**Crystals of the Cu3Au type that contain silver: calculated density, formation energy and lattice parameter a**

For 9 crystals of the Cu3Au type that contain silver, the density, formation energy and lattice parameter a were calculated in GPAW at the r2SCAN level and are listed below. Unlike the other columns, the mean atomic mass is taken from the formula rather than calculated.

| crystal | density (g/cm³) | mean atomic mass (u) | formation energy (eV/atom) | a (Å) |
|---|---|---|---|---|
| MgAg3 | 8.230 | 86.98 | -0.1283 | 4.1251 |
| AgAu3 | 16.428 | 174.69 | -0.0608 | 4.1337 |
| InAg3 | 9.916 | 109.61 | -0.0371 | 4.1873 |
| AgPt3 | 18.284 | 173.28 | 0.0050 | 3.9780 |
| Al3Ag | 4.749 | 47.20 | 0.0717 | 4.0417 |
| MnAg3 | 9.152 | 94.64 | 0.0760 | 4.0952 |
| Cu3Ag | 9.497 | 74.63 | 0.0901 | 3.7371 |
| V3Ag | 7.501 | 65.17 | 0.3677 | 3.8644 |
| AgW3 | 17.162 | 164.85 | 0.5764 | 3.9959 |

The highest formation energy in the table belongs to AgW3 (0.5764 eV/atom), the lowest to MgAg3 (-0.1283 eV/atom). Crystals with a larger lattice parameter a mostly have a lower formation energy, though not in every case. Against the tendency, InAg3 shows a larger lattice parameter a than MgAg3 (4.1873 Å vs. 4.1251 Å), while its formation energy is higher (-0.0371 eV/atom vs. -0.1283 eV/atom). Similar lattice parameter a does not guarantee similar formation energy: AgPt3 (3.9780 Å, 0.0050 eV/atom) and AgW3 (3.9959 Å, 0.5764 eV/atom) are a case in point.